### Crystals that contain tin: melting points

The table lists the melting points of 7 crystals that contain tin, calculated with PBEsol in Quantum ESPRESSO. Melting points come from a machine-learned potential, with a correction to PBEsol. The formula alone fixes the mean atomic mass, so it is not a calculated result.

| crystal | mean atomic mass (u) | melting point (K) |
|---|---|---|
| Ag2HgSnSe4 (I-42m) | 106.4 | 588.2 |
| CdAg2SnSe4 (I-42m) | 95.3 | 654.4 |
| Cu2HgSnSe4 (I-42m) | 95.3 | 696.9 |
| Cu2ZnSnSe4 (I-42m) | 78.4 | 781.5 |
| SnTe (rock salt) | 123.2 | 966.0 |
| Cu2ZnSnS4 (I-42m) | 54.9 | 979.0 |
| Pd3Sn (Cu3Au type) | 109.5 | 1527.7 |

The melting point peaks at 1527.7 K for Pd3Sn and bottoms out at 588.2 K for Ag2HgSnSe4. Knowing the melting point tells us little about the mean atomic mass here. SnTe and Cu2ZnSnS4 have nearly the same melting point (966.0 K and 979.0 K) but clearly different mean atomic masses (123.2 u and 54.9 u).